Below are the Debye temperature, lattice parameter a, Poisson's ratio and bulk modulus of 8 crystals of the Cu3Au type. All values were calculated with r2SCAN using VASP.

```
crystal	elastic Debye temperature (K)	a (Å)	Poisson's ratio	bulk modulus (GPa)
AlNi3	538.5	3.5259	0.287	201.0
Co3Ni	476.6	3.4980	0.314	213.7
ZrIr3	402.6	3.9602	0.262	290.9
NiCu3	372.2	3.5474	0.355	178.6
Ni3Au	344.7	3.6637	0.340	198.6
AlPt3	331.8	3.8906	0.319	249.3
AlPd3	330.0	3.8748	0.359	184.1
ThPt3	203.3	4.2192	0.386	189.6
```

As a rule, a higher Debye temperature goes with a lower Poisson's ratio in this table, though not in every case. Compared with AlPt3, NiCu3 has the higher Debye temperature (372.2 K against 331.8 K), yet its Poisson's ratio, at 0.355 against 0.319, is higher. Debye temperature averages 433.0 K among the 4 crystals that contain nickel and 316.9 K among the others. Down the group, with all else equal, the Debye temperature shows no steady trend: AlNi3 538.5 K, AlPd3 330.0 K, AlPt3 331.8 K.